**Calculated formation energy and volume per atom: crystals of space group Im-3m that contain iridium**

Calculated formation energy and volume per atom are given here for 7 crystals of space group Im-3m that contain iridium. The method is r2SCAN, and the program is VASP. The mean atomic mass is not a calculated result. It follows from the formula.

```json
[
  {"crystal": "Zr4Ir7Ge6", "formation energy (eV/atom)": -0.86, "mean atomic mass (u)": 126, "volume per atom (Å³)": 16.16},
  {"crystal": "MnGa4Ir3", "formation energy (eV/atom)": -0.33, "mean atomic mass (u)": 114, "volume per atom (Å³)": 13.94},
  {"crystal": "Ga4NiIr3", "formation energy (eV/atom)": -0.40, "mean atomic mass (u)": 114, "volume per atom (Å³)": 13.56},
  {"crystal": "Ga4CoIr3", "formation energy (eV/atom)": -0.39, "mean atomic mass (u)": 114, "volume per atom (Å³)": 13.52},
  {"crystal": "Ga4FeIr3", "formation energy (eV/atom)": -0.31, "mean atomic mass (u)": 114, "volume per atom (Å³)": 13.39},
  {"crystal": "Al4RhIr3", "formation energy (eV/atom)": -1.09, "mean atomic mass (u)": 98, "volume per atom (Å³)": 13.37},
  {"crystal": "Ga4Co3Ir", "formation energy (eV/atom)": -0.25, "mean atomic mass (u)": 81, "volume per atom (Å³)": 12.35}
]
```

The mean atomic mass and the volume per atom tend to rise together in this table. The volume per atom ranges from 12.35 Å³ for Ga4Co3Ir to 16.16 Å³ for Zr4Ir7Ge6.